### Volumes per atom of crystals that contain silicon

The volumes per atom of 9 crystals that contain silicon were computed at the vdW-DF-cx level with SIESTA. The table below collects the results. The mean atomic mass was not a result of the calculations. It followed directly from the formula.

| crystal | structure | volume per atom (Å³) | mean atomic mass (u) |
|---|---|---|---|
| InSiTe3 | P-31m | 30.70 | 105.1 |
| SiSn | P3m1 | 27.62 | 73.4 |
| ZrSi | zinc blende | 27.52 | 59.7 |
| MgSiAs2 | Pna2_1 | 24.06 | 50.6 |
| Si4GeC | P3m1 | 17.64 | 32.8 |
| HfTi3Si4 | Pm | 15.35 | 54.3 |
| RuSi | P2_13 | 13.17 | 64.6 |
| VCoSi | half-Heusler | 13.09 | 46.0 |
| SiC | P6_3mc | 10.56 | 20.0 |

Crystals with a higher mean atomic mass mostly had a larger volume per atom as well. RuSi was an exception when compared with MgSiAs2. Its mean atomic mass was higher, 64.6 u against 50.6 u, and yet its volume per atom was smaller, 13.17 Å³ against 24.06 Å³. InSiTe3 had the largest volume per atom in the table (30.70 Å³), and SiC had the smallest volume per atom (10.56 Å³).